**Calculated density, Young's modulus, Poisson's ratio and transverse speed of sound of crystals of 5 elements**

Each of the 19 crystals of 5 elements below is given with its density, Young's modulus, Poisson's ratio and transverse speed of sound. These were calculated with MACE-MPA-0 in MACE 0.3.16.

| crystal | density (g/cm³) | Young's modulus (GPa) | Poisson's ratio | transverse speed of sound (km/s) |
|---|---|---|---|---|
| HfSi2Ge4SnO16 (C2/m) | 6.25 | 318 | 0.2535 | 4.5 |
| BaSrTiNbO6 (F-43m) | 5.73 | 226 | 0.2681 | 3.9 |
| Ti3Al3CoIr2Ru3 (Imm2) | 9.62 | 299 | 0.2922 | 3.5 |
| ZnAlGa3CdO8 (R3m) | 5.80 | 171 | 0.3237 | 3.3 |
| ScAlGaIn3N6 (Cm) | 5.61 | 147 | 0.3015 | 3.2 |
| ZrHfTiGeO8 (P2) | 5.56 | 126 | 0.3750 | 2.9 |
| Al8In2Sb4AsP5 (Cm) | 3.83 | 78 | 0.3089 | 2.8 |
| ZrTa2NbSi3Ge (Pm) | 8.69 | 170 | 0.3039 | 2.7 |
| ScGa2In3Cu6O12 (P-31m) | 5.78 | 117 | 0.3502 | 2.7 |
| AlGa3In2As3P3 (Cm) | 4.51 | 86 | 0.2935 | 2.7 |
| Ni2PdPtRu2Si3 (Amm2) | 10.08 | 197 | 0.3383 | 2.7 |
| Al2Ga4SbPN4 (Cm) | 4.58 | 76 | 0.2974 | 2.5 |
| ZnCdGePbO6 (R3) | 7.46 | 106 | 0.3674 | 2.3 |
| CaMgSnPBr3 (Pmmm) | 3.79 | 44 | 0.2859 | 2.1 |
| Al2GaIn3Sb3As3 (Pm) | 4.97 | 58 | 0.3057 | 2.1 |
| CdCu2SnSeS3 (Cm) | 4.89 | 55 | 0.3405 | 2.0 |
| NaLi2C3N3O3 (Cm) | 1.71 | 18 | 0.3828 | 2.0 |
| ZrHfInTlO6 (Cm) | 5.45 | 51 | 0.3042 | 1.9 |
| NiPd3Pt2SiGe2 (Pm) | 11.79 | 108 | 0.3899 | 1.8 |

The density and the Young's modulus tend to go together. A higher density usually comes with a higher Young's modulus. An exception is NiPd3Pt2SiGe2. It has a higher density than BaSrTiNbO6 (11.79 g/cm³ and 5.73 g/cm³), yet a lower Young's modulus (108 GPa and 226 GPa).